Crystals of space group P2/m that contain indium: lattice parameter a, lattice parameter b and band gap

All values in the table are calculated results: the lattice parameter a, lattice parameter b and band gap of 7 crystals of space group P2/m that contain indium, obtained with PBE in Quantum ESPRESSO 7.5. Calculations like these do not tell us whether all of these crystals can actually be made, and some of them exist only on paper.

<table>
<tr><th>crystal</th><th>a (Å)</th><th>b (Å)</th><th>band gap (eV)</th></tr>
<tr><td>Sc2GaInN4</td><td>5.434</td><td>3.2188</td><td>1.604</td></tr>
<tr><td>Sc2AlInN4</td><td>5.399</td><td>3.1844</td><td>1.453</td></tr>
<tr><td>YSc2InN4</td><td>5.679</td><td>3.3057</td><td>0.824</td></tr>
<tr><td>Y6ScInN8</td><td>5.947</td><td>3.4245</td><td>0.527</td></tr>
<tr><td>Sc2InBN4</td><td>5.484</td><td>3.3998</td><td>0.416</td></tr>
<tr><td>Al5In</td><td>5.135</td><td>2.9803</td><td>0.000</td></tr>
<tr><td>LaAlInAu3</td><td>5.549</td><td>4.6021</td><td>0.000</td></tr>
</table>

Most of the time, the crystals whose lattice parameter a is larger are also the ones whose lattice parameter b is larger. One case that goes against this is YSc2InN4 compared with Sc2InBN4. With a lattice parameter a of 5.679 Å against 5.484 Å, YSc2InN4 has the larger lattice parameter a, but its lattice parameter b of 3.3057 Å is smaller than the 3.3998 Å of Sc2InBN4. Of all the crystals in the table, LaAlInAu3 has the largest lattice parameter b (4.6021 Å) and Al5In the smallest (2.9803 Å).